**Minimum direct gap and effective electron mass of crystals that contain aluminium**

Below are calculated values of the minimum direct gap and effective electron mass for 12 crystals that contain aluminium. The method throughout was SCAN, run in VASP. Before these calculations, all structures were relaxed with PBEsol. The mean atomic mass given in the table is simply taken from the formula of each crystal.

| crystal | structure | mean atomic mass (u) | minimum direct gap (eV) | electron mass (mₑ) |
|---|---|---|---|---|
| Al2InB3N6 | P3m1 | 24 | 0.9 | 0.92 |
| ScAlO3 | R-3 | 24 | 5.1 | 3.92 |
| AlGaO3 | R3c | 29 | 4.7 | 0.35 |
| AlGaO3 | Cm | 29 | 4.0 | 0.33 |
| AlInO3 | Cm | 38 | 2.7 | 0.29 |
| AlGaS3 | Cm | 39 | 1.7 | 0.56 |
| ScAlGaInS6 | R3 | 45 | 2.2 | 0.55 |
| AlGa5P6 | P31m | 47 | 1.8 | 0.29 |
| AlGaInP3 | Pmm2 | 51 | 1.6 | 0.28 |
| AlInP2 | Pmn2_1 | 51 | 1.9 | 0.33 |
| KAlSe2 | C2/c | 56 | 3.4 | 0.27 |
| AlGaSe3 | Cm | 67 | 1.3 | 0.17 |

For effective electron mass, the extremes are ScAlO3 at 3.92 mₑ and AlGaSe3 at 0.17 mₑ, the former being the largest and the latter the smallest in the set. Effective electron mass and mean atomic mass broadly run against each other here: a larger effective electron mass usually comes with a lower mean atomic mass. Compare AlGaS3 and AlGaO3 (Cm). Although AlGaS3 has the larger effective electron mass (0.56 mₑ, with 0.33 mₑ for AlGaO3 (Cm)), its mean atomic mass is higher, at 39 u against 29 u. In the series AlGaO3 (Cm) 0.33 mₑ, AlGaS3 0.56 mₑ, AlGaSe3 0.17 mₑ, only one element is swapped for the next one down its group, and the effective electron mass does not move in one direction all the way.